Using VASP, I obtained the band gap, effective hole mass and formation energy of 9 crystals that contain oxygen at the LDA level. These calculated values are listed in the table.

\begin{tabular}{lrrr}
\hline
crystal & band gap (eV) & hole mass (mₑ) & formation energy (eV/atom) \\
\hline
Ba2ZrSi2O8 (P4bm) & 4.271 & 2.70 & -3.414 \\
BaSrZr2O6 (Amm2) & 3.234 & 1.25 & -3.677 \\
TiO2 (C2/m) & 2.808 & 3.78 & -3.452 \\
Ba2NbBiO6 (Fm-3m) & 2.040 & 0.34 & -2.828 \\
Rb2KTaNb2O9 (P3m1) & 1.922 & 1.41 & -2.941 \\
LaSc2BiO6 (P-3m1) & 1.371 & 1.51 & -3.230 \\
SrCaTi4Sn2O12 (I4/mmm) & 1.242 & 0.88 & -3.075 \\
TaPb2BiO6 (I4/m) & 1.149 & 0.44 & -2.019 \\
MoSO6 (P42\_12) & 0.412 & 0.44 & -1.456 \\
\hline
\end{tabular}

- The calculated effective hole mass is smallest for Ba2NbBiO6, with 0.34 mₑ, and largest for TiO2, with 3.78 mₑ.
- On the whole, the effective hole mass falls as the formation energy rises: where the formation energy is higher, the effective hole mass is mostly smaller.
- The trend breaks down for Ba2ZrSi2O8 relative to BaSrZr2O6. Its formation energy is higher, at -3.414 eV/atom against -3.677 eV/atom, but its effective hole mass is larger, at 2.70 mₑ against 1.25 mₑ.
- The mean effective hole mass is 0.76 mₑ among the 3 crystals that contain bismuth and 1.74 mₑ among those that do not.